**Crystals of space group Fm-3m: calculated density, lattice parameter a and formation energy**

For 9 crystals of space group Fm-3m we collect here the density, lattice parameter a and formation energy, obtained from calculations with TM in VASP. The mean atomic mass is not a result of the calculations. It follows directly from the chemical formula.

```
crystal    density (g/cm³)  a (Å)  mean atomic mass (u)  formation energy (eV/atom)
AlOs3               17.790   6.07                 149.4                        0.25
AlMo3                8.575   6.25                  78.7                        0.00
AlFe3                7.051   5.68                  48.6                       -0.17
HfTaIr6             21.089   7.81                 189.1                       -0.75
Sr2TiRuO6            5.763   7.85                  42.0                       -2.63
Ba2ScSnO6            6.125   8.34                  53.4                       -2.72
Ba2ScTiO6            5.621   8.18                  46.3                       -3.14
Ba2ScZrO6            5.683   8.40                  50.7                       -3.20
Ba2ScHfO6            6.756   8.36                  59.4                       -3.25
```

In this set, no crystal exceeds AlOs3 in formation energy (0.25 eV/atom), and none falls below Ba2ScHfO6 (-3.25 eV/atom). On the whole, the formation energy is lower in crystals whose lattice parameter a is larger, although not in every case. Compare AlOs3 with AlFe3. Although AlOs3 has the larger lattice parameter a (6.07 Å versus 5.68 Å), its formation energy of 0.25 eV/atom is higher than that of AlFe3, which is -0.17 eV/atom. Along Ba2ScTiO6 -3.14 eV/atom, Ba2ScZrO6 -3.20 eV/atom, Ba2ScHfO6 -3.25 eV/atom, in which one element descends its group of the periodic table, the formation energy goes down with every step.